Below you will find minimum direct gap and density of 7 elemental crystals. The numbers come from AM05 calculations run in VASP.

```
crystal  structure  minimum direct gap (eV)  density (g/cm³)
Ge        P4_32_12                    0.400            5.835
Si        P6_3/mmc                    1.236            2.325
B             R-3m                    1.669            2.511
Si         diamond                    2.495            2.321
C              R-3                    4.723            3.612
C         P6_3/mmc                    5.241            3.553
C          diamond                    5.547            3.558
```

Ge comes out on top for density with 5.835 g/cm³, while Si (diamond) sits at the bottom with 2.321 g/cm³. There is no obvious pattern connecting minimum direct gap with density in the table.